Calculated Fermi velocity and volume per atom of crystals that contain vanadium

For 11 crystals that contain vanadium, the table gives the Fermi velocity and volume per atom. These are calculated values, obtained with PBE in Quantum ESPRESSO.

```
crystal	mean Fermi velocity (×10⁵ m/s)	volume per atom (Å³)
VMoSi2 (Cmmm)	4.8	13.78
NbVCN (P4/mmm)	5.1	10.03
VFe2Si (Heusler)	1.6	11.09
VAg3 (Cu3Au type)	3.4	17.67
NbVCS (R3m)	3.2	12.77
V3Mn (Cmmm)	3.7	12.63
VSi (rock salt)	3.5	14.58
TaVN2 (P3m1)	2.5	11.92
VWAsC (R3m)	3.0	12.90
VN (rock salt)	4.3	8.72
TiVSi2 (Cmmm)	3.3	13.80
```

In this table, VAg3 has the largest volume per atom, at 17.67 Å³, and VN the smallest, at 8.72 Å³. Sorting the crystals by volume per atom does not put them in any recognizable order of Fermi velocity.